Calculated volume per atom and band gap for crystals of space group Cmmm

The unnamed code was used to calculate volume per atom and band gap at the r2SCAN+D3(BJ)-ATM level for 15 crystals of space group Cmmm, and the table reports the values obtained.

| crystal | volume per atom (Å³) | band gap (eV) |
|---|---|---|
| Si3GeO8 | 8.1 | 4.978 |
| TiSi3O8 | 8.4 | 2.233 |
| Si3SnO8 | 8.8 | 4.416 |
| ZrSi3O8 | 9.0 | 3.546 |
| HfSiO4 | 10.1 | 2.430 |
| ZrSiO4 | 10.2 | 1.964 |
| Hf3TiN4 | 11.1 | 0.000 |
| Hf3MoN4 | 11.2 | 0.000 |
| Sc2TaNbO8 | 11.8 | 2.729 |
| GaAuF4 | 14.7 | 0.658 |
| Pt4SiGe | 15.9 | 0.000 |
| ScAuF4 | 16.2 | 1.205 |
| TiCl2F2 | 22.7 | 1.524 |
| Ta2S5 | 24.3 | 0.000 |
| Ta2Se5 | 28.0 | 0.000 |

Of the crystals in the table, 7 contain oxygen. Their mean band gap is 3.185 eV, compared with 0.423 eV for the others. In general, where the band gap is larger, the volume per atom is smaller. TiCl2F2 and Hf3TiN4 deviate from this tendency. TiCl2F2 has the larger band gap of the two (1.524 eV against 0.000 eV), yet its volume per atom is larger than that of Hf3TiN4 (22.7 Å³ against 11.1 Å³). ScAuF4 and Hf3MoN4 also run counter to the tendency. Of the two, ScAuF4 has the larger band gap (1.205 eV versus 0.000 eV), while its volume per atom is larger (16.2 Å³ versus 11.2 Å³).